For 13 point defects in crystals that contain sulfur, the maximum shift of a host atom and outward shift of the neighbours were calculated with Stillinger-Weber, using LAMMPS 22 Jul 2025. The results are given in the table below.

```
crystal	crystal structure	defect	max. shift of a host atom (Å)	mean outward shift of neighbours (Å)
Mo3Se2S4	–	S-on-Se antisite (site 2 of 2), sheet, cell of 27 atoms	0.04	-0.021
Cd4Se3S	P-43m	S-on-Se antisite, cell of 32 atoms	0.06	-0.060
Cd2SeS	P-4m2	S-on-Se antisite, +3% biaxial strain in the (001) plane, cell of 32 atoms	0.06	-0.061
Cd3SeS2	P3m1	Se vacancy (site 1 of 2), cell of 35 atoms	0.07	-0.060
Zn3SeS2	R3m	Se vacancy, cell of 23 atoms	0.07	-0.051
ZnHgS2	Cm	Hg-on-Zn antisite (site 1 of 3), cell of 36 atoms	0.15	0.142
Zn3TeSeS	P3m1	Te-on-S antisite, cell of 24 atoms	0.21	0.187
Hg3TeS2	P3m1	S-on-Te antisite, cell of 24 atoms	0.22	-0.179
Zn6Se5S	P3m1	Zn vacancy (site 3 of 6), cell of 47 atoms	0.33	-0.236
Zn2SeS	R3m	Zn vacancy (next to 4 S), cell of 31 atoms	0.33	-0.322
ZnS	R3m	Zn vacancy (site 3 of 5), cell of 29 atoms	0.33	-0.322
Zn5CdS6	P3m1	Zn vacancy (site 3 of 5), cell of 47 atoms	0.34	-0.324
CdZnS2	P3m1	Zn vacancy (site 1 of 3), cell of 35 atoms	0.63	-0.213
```

On the whole, a larger maximum shift of a host atom goes together with a smaller outward shift of the neighbours in this table. One exception concerns the Te-on-S antisite in Zn3TeSeS and the S-on-Se antisite in Cd4Se3S. The maximum shift of a host atom is larger for the Te-on-S antisite in Zn3TeSeS (0.21 Å) than for the S-on-Se antisite in Cd4Se3S (0.06 Å), while the outward shift of the neighbours of the Te-on-S antisite in Zn3TeSeS, at 0.187 Å, is larger than that of the S-on-Se antisite in Cd4Se3S, at −0.060 Å. A further exception is the Hg-on-Zn antisite in ZnHgS2. Its maximum shift of a host atom of 0.15 Å is larger than the 0.06 Å of the S-on-Se antisite in Cd2SeS, yet its outward shift of the neighbours, 0.142 Å, is larger than that of the S-on-Se antisite in Cd2SeS (−0.061 Å). The 8 crystals that contain zinc have a mean maximum shift of a host atom of 0.30 Å, while the others have a mean of 0.09 Å. The maximum shift of a host atom ranges from 0.04 Å for the S-on-Se antisite in Mo3Se2S4 to 0.63 Å for the Zn vacancy in CdZnS2.